# Longitudinal speed of sound, elastic constant C11 and elastic constant C33 for a set of crystals of three elements

Here are calculated values for 14 crystals of three elements, covering longitudinal speed of sound, elastic constant C11 and elastic constant C33, obtained with MACE-MPA-0 using MACE.

```json
[
  {"crystal": "TaNb5C6 (P-6)", "longitudinal speed of sound (km/s)": 6.822, "C11 (GPa)": 343.0, "C33 (GPa)": 503.1},
  {"crystal": "Ti3Al2Mo (P-3m1)", "longitudinal speed of sound (km/s)": 6.684, "C11 (GPa)": 242.9, "C33 (GPa)": 267.8},
  {"crystal": "ZrTaN2 (P-3m1)", "longitudinal speed of sound (km/s)": 6.529, "C11 (GPa)": 476.4, "C33 (GPa)": 491.3},
  {"crystal": "HfGeO4 (I4_1md)", "longitudinal speed of sound (km/s)": 6.304, "C11 (GPa)": 356.1, "C33 (GPa)": 423.8},
  {"crystal": "CdGeO3 (R-3c)", "longitudinal speed of sound (km/s)": 6.267, "C11 (GPa)": 321.8, "C33 (GPa)": 288.6},
  {"crystal": "Si6SnC (R3m)", "longitudinal speed of sound (km/s)": 5.830, "C11 (GPa)": 107.8, "C33 (GPa)": 133.1},
  {"crystal": "Al2SbAs (R3m)", "longitudinal speed of sound (km/s)": 4.970, "C11 (GPa)": 102.0, "C33 (GPa)": 112.9},
  {"crystal": "NiCuIr2 (I4/mmm)", "longitudinal speed of sound (km/s)": 4.864, "C11 (GPa)": 360.2, "C33 (GPa)": 288.1},
  {"crystal": "TiTa2Ru3 (P-3m1)", "longitudinal speed of sound (km/s)": 4.401, "C11 (GPa)": 273.5, "C33 (GPa)": 288.4},
  {"crystal": "LuBiO3 (P3m1)", "longitudinal speed of sound (km/s)": 4.117, "C11 (GPa)": 198.0, "C33 (GPa)": 180.5},
  {"crystal": "InAg6Sn (P-6m2)", "longitudinal speed of sound (km/s)": 3.077, "C11 (GPa)": 89.8, "C33 (GPa)": 93.2},
  {"crystal": "Hg2SeS (R-3m)", "longitudinal speed of sound (km/s)": 3.034, "C11 (GPa)": 83.9, "C33 (GPa)": 87.2},
  {"crystal": "Li6PtPb2 (P-62m)", "longitudinal speed of sound (km/s)": 2.725, "C11 (GPa)": 54.4, "C33 (GPa)": 63.4},
  {"crystal": "Ge2Sn5Pb3 (R3m)", "longitudinal speed of sound (km/s)": 2.674, "C11 (GPa)": 45.4, "C33 (GPa)": 54.7}
]
```

On the whole, a higher elastic constant C33 goes along with a higher elastic constant C11 in this set. The trend breaks for TaNb5C6 relative to NiCuIr2, where a higher elastic constant C33 (503.1 GPa rather than 288.1 GPa) comes with an elastic constant C11 that is lower, namely 343.0 GPa rather than 360.2 GPa. Splitting the table, the 3 crystals that contain tantalum come to a mean elastic constant C11 of 364.3 GPa, and the others to 178.4 GPa.